The table below lists the minimum direct gaps of 9 crystals that contain lithium, which we calculate with LDA in Elk. The crystal structures used here are relaxed beforehand with PBEsol. We take the mean atomic mass from the formula, not from the calculations.

```
crystal                mean atomic mass (u)  minimum direct gap (eV)
LiCdP (half-Heusler)                     50                      0.5
LiAgCl2 (P4/mmm)                         46                      2.0
NaLiCu2Se2 (P4mm)                        52                      0.2
LiNbO3 (Amm2)                            30                      3.3
LiCuCl2 (P4/mmm)                         35                      1.5
LiRuN (P6_3mc)                           41                      1.0
LiAgTe (half-Heusler)                    81                      0.2
Li3P (P6_3/mmc)                          13                      2.0
LiMgP (half-Heusler)                     21                      2.3
```

As a rule, where the minimum direct gap is larger, the mean atomic mass is lower. One departure is seen for LiNbO3, whose minimum direct gap of 3.3 eV is larger than the 2.0 eV of Li3P, while its mean atomic mass of 30 u is higher than the 13 u of Li3P.